The table lists the elastic constant C33, volume per atom and formation energy of 18 crystals that contain silicon, calculated with PET-MAD-S 1.6 in UPET.

```
crystal             C33 (GPa)  volume per atom (Å³)  formation energy (eV/atom)
TiNbSi2 (P-6m2)         317.8                  15.5                     -0.3772
Hf2Si3C5 (R3m)          357.0                  12.5                     -0.1674
Si3Ge4Pb (R3m)          132.0                  23.8                      0.1359
Ca2Si3B (R32)           158.7                  18.3                     -0.3444
SiSnC2 (I-42d)          280.3                  13.0                      0.2473
Si3Ge3Sn2C2 (R3m)       195.9                  19.1                      0.4633
ZrHfSi2S8 (P422)        199.6                  18.6                     -1.0734
Zr2RuSi (P6_3/mmc)      218.9                  19.1                     -0.3462
Si5Sn (R32)             140.0                  17.6                      0.6378
SiGe5N8 (I-4)           313.5                  10.9                     -0.3064
Zr4AlSiN2 (P-6m2)       227.2                  16.0                     -1.2420
SiPbP2 (P3m1)            10.7                  27.7                     -0.0131
Ti2Pt2SiGe (R3m)        281.1                  17.2                     -1.0063
La2Pd3IrSi4 (P4mm)      171.0                  18.2                     -1.0092
Si5Ge2C3 (R3m)          324.2                  13.9                      0.2477
Ta2Mo2Si7Ge (P4mm)      429.8                  13.9                     -0.3777
TiNbSi (P3m1)           212.2                  17.3                     -0.1203
WMoSi2Ge2 (P4mm)        411.4                  14.1                     -0.1590
```

The highest elastic constant C33 belongs to Ta2Mo2Si7Ge (429.8 GPa), the lowest to SiPbP2 (10.7 GPa). Where the volume per atom is larger, the elastic constant C33 tends to be lower. Zr2RuSi goes against this: its volume per atom is larger than that of Si5Sn (19.1 Å³ against 17.6 Å³), yet its elastic constant C33 is higher (218.9 GPa against 140.0 GPa).